### Effective hole mass and band gap for a set of crystals of two elements

In VASP, we ran optB86b-vdW calculations on 7 crystals of two elements. The table holds the resulting effective hole mass and band gap. The crystal structures were relaxed beforehand with PBEsol, a different method from the one used for these calculations.

```
crystal  structure  hole mass (mₑ)  band gap (eV)
CaC2           P-1           2.190          1.318
Pb3O4     P4_2/mbc           1.097          1.191
Sn3O4     P4_2/mbc           1.065          1.438
Ge3C5        P-43m           0.535          1.176
SnC         P6_3mc           0.220          0.898
Si7Ge         Amm2           0.206          0.507
Si7Ge3        Imm2           0.177          0.423
```

The largest effective hole mass in the table belongs to CaC2 and the smallest effective hole mass to Si7Ge3. Crystals with a larger band gap tend to have a larger effective hole mass as well.

Sn3O4 and CaC2 go against this tendency. The band gap is 1.438 eV for Sn3O4 and 1.318 eV for CaC2, so it is larger for Sn3O4, but the effective hole mass of Sn3O4 is smaller: 1.065 mₑ compared with 2.190 mₑ. If you split the table into the 3 crystals that contain germanium and the rest, the mean effective hole mass is 0.306 mₑ for the first group and 1.143 mₑ for the second.